Calculated mean nearest-neighbour distance and minimum direct gap for crystals of two elements

This table covers 13 crystals of two elements. It shows mean nearest-neighbour distance and minimum direct gap. These were computed with r2SCAN, using the unnamed plane-wave code. Mean atomic mass comes from the formula alone. No calculation is needed.

```
crystal,mean nearest-neighbour distance (Å),minimum direct gap (eV),mean atomic mass (u)
InTe (I4/mcm),3.02,0.24,121.2
Sb2Se3 (Pnma),2.63,1.21,96.1
GeSn (P2_1),2.59,0.36,95.7
BaSe3 (P-42_1m),2.63,1.40,93.6
Ag2S (Pn-3m),2.34,1.91,82.6
HfO2 (I4_1/amd),2.06,5.27,70.2
CdF2 (P4_2/mnm),2.21,3.57,50.1
ZnS (P3m1),2.33,2.72,48.7
Mg3As2 (Pn-3m),2.67,1.37,44.6
Ga2O3 (R-3c),1.93,3.81,37.5
Si3P4 (P6_3/m),2.23,0.20,29.7
SiO2 (P6_322),1.61,6.22,20.0
CO2 (P6_422),1.38,7.20,14.7
```

InTe has the largest mean nearest-neighbour distance, at 3.02 Å. CO2 has the smallest, at 1.38 Å. There is a tendency here. A larger mean nearest-neighbour distance mostly means a smaller minimum direct gap. The tendency does not hold for BaSe3 and Si3P4. The mean nearest-neighbour distance is 2.63 Å for BaSe3 and 2.23 Å for Si3P4. The minimum direct gap is 1.40 eV for BaSe3 and 0.20 eV for Si3P4, so larger for BaSe3.